## Crystals of three elements and their density and volume per atom

Below are 13 crystals of three elements. We calculated their density and volume per atom with MACE-MPA-0, using MACE. The column with mean atomic mass is not a result of the calculations. It follows directly from the formula.

```
crystal    structure  density (g/cm³)  volume per atom (Å³)  mean atomic mass (u)
TiNbO4          Cmmm             4.92                  11.5                 34.13
NiPd5Ge3        Amm2             9.97                  15.0                 89.85
SiCO4         P4/nbm             4.10                   7.0                 17.35
TiAlSi          Amm2             3.80                  15.0                 34.31
ScAl2N3         P3m1             3.25                  12.0                 23.49
NiPtW2          C2/m            17.59                  14.7                155.36
AlCu6Ir         R-3m             9.86                  12.6                 75.06
Fe3Co4Ni5     P4/mmm             8.58                  11.2                 58.06
NbMnFe4        P-6m2             8.13                  12.6                 61.87
Ca2LiTl      Heusler             4.19                  28.9                 72.87
B4AsN3          Pmm2             4.30                   7.7                 20.02
In3PN2            Cm             5.88                  19.0                 67.24
Ta3VS10         Pmm2             4.91                  22.1                 65.31
```

SiCO4 has the smallest volume per atom of all entries. Ca2LiTl has the largest volume per atom. Crystals with a higher mean atomic mass tend to have a larger volume per atom as well. The trend is not strict. For NiPtW2 the mean atomic mass is 155.36 u, for Ta3VS10 it is 65.31 u. So NiPtW2 has the higher mean atomic mass. But the volume per atom of NiPtW2 (14.7 Å³) is smaller than that of Ta3VS10 (22.1 Å³).